# Calculated surface energy, ionisation energy and band gap for films with (110) faces

Listed here are 8 films with (110) faces with their surface energy, ionisation energy and band gap, as calculated with WC in SIESTA 5.4.2.

```
crystal	crystal structure	film	surface energy (J/m²)	ionisation energy (eV)	band gap (eV)
K2IBr(110)	P4/mmm	5.9 Å	0.160	5.1	3.856
CdCN2(110)	I-42d	3.4 Å	0.337	5.4	2.755
CdS(110)	zinc blende	12.4 Å	0.477	5.9	1.641
ZnF2(110)	rutile	13.3 Å	0.541	8.4	3.408
SnS2(110)	I-42d	9.7 Å	0.596	6.3	1.370
GaAs(110)	zinc blende	12.1 Å	0.710	4.8	0.960
SrTe(110)	rock salt	7.1 Å	0.751	3.4	1.073
LiZnP(110)	half-Heusler	14.2 Å	0.780	4.0	1.039
```

On the whole, the surface energy is lower where the band gap is larger. The surface energy of ZnF2(110) is higher than that of CdCN2(110) (0.541 J/m² against 0.337 J/m²), even though ZnF2(110) has the larger band gap (3.408 eV against 2.755 eV).